### Mean nearest-neighbour distances of crystals that contain thallium

For 6 crystals that contain thallium I calculated the mean nearest-neighbour distances with r2SCAN+D3(BJ)-ATM, running the calculations in the unnamed plane-wave code. The table lists the results. Note on the mean atomic mass: it is derived from the formula, not from the calculations.

```
crystal,structure,mean nearest-neighbour distance (Å),mean atomic mass (u)
GaTlCu2S4,I-42m,2.33,66
Ga2Tl2Se3S,P3m1,2.55,102
ScZnTl,P6_3/mmc,2.79,105
DyZnTl,P6_3/mmc,2.87,144
GdZnTl,P6_3/mmc,2.89,142
LaZnTl,P6_3/mmc,2.95,136
```

The mean nearest-neighbour distance is largest for LaZnTl, at 2.95 Å, and smallest for GaTlCu2S4, at 2.33 Å. On the whole, a higher mean atomic mass goes with a larger mean nearest-neighbour distance in this table. Compare DyZnTl with LaZnTl. With 144 u against 136 u, DyZnTl has a higher mean atomic mass, yet its mean nearest-neighbour distance of 2.87 Å is smaller than the 2.95 Å of LaZnTl.